We begin with a table of 14 crystals of space group P3m1. It shows the elastic constant C44, elastic constant C11, elastic constant C33 and Poisson's ratio of each crystal, calculated in tblite with GFN1-xTB.

| crystal | C44 (GPa) | C11 (GPa) | C33 (GPa) | Poisson's ratio |
|---|---|---|---|---|
| Si7Ge2Sn7 | 12.05 | 72 | 116.9 | 0.354 |
| Si5GeSn2 | 24.23 | 100 | 140.3 | 0.318 |
| Ge15Pb | 24.58 | 102 | 114.7 | 0.319 |
| Ga6SbAs2P3 | 24.46 | 102 | 133.2 | 0.300 |
| Al2GaAs3 | 25.01 | 108 | 113.5 | 0.304 |
| Al2InP3 | 27.09 | 114 | 128.0 | 0.305 |
| Ga3InAsN3 | 24.98 | 119 | 148.1 | 0.327 |
| Si7Ge5 | 30.23 | 138 | 155.7 | 0.287 |
| ZrSi3Ge3C | 15.24 | 145 | 172.0 | 0.351 |
| W2Mo2TeS7 | 12.37 | 190 | 103.4 | 0.261 |
| Ge5PbC6 | 79.40 | 289 | 328.0 | 0.240 |
| TaSi5C6 | 74.58 | 350 | 389.9 | 0.271 |
| Si5SnC6 | 96.85 | 397 | 425.4 | 0.244 |
| Si4SnC5 | 92.60 | 400 | 421.7 | 0.247 |

The Poisson's ratio ranges from 0.240 for Ge5PbC6 to 0.354 for Si7Ge2Sn7. When we compare elastic constant C11 and Poisson's ratio, we find that they tend to move in opposite directions: a higher elastic constant C11 mostly goes with a lower Poisson's ratio. The tendency does not hold for every pair. Compare ZrSi3Ge3C and Ga6SbAs2P3: ZrSi3Ge3C has the higher elastic constant C11 (145 GPa against 102 GPa), while its Poisson's ratio is higher (0.351 against 0.300). Of the crystals in the table, 5 contain carbon. Their mean Poisson's ratio is 0.271, whereas the remaining crystals have a mean of 0.308.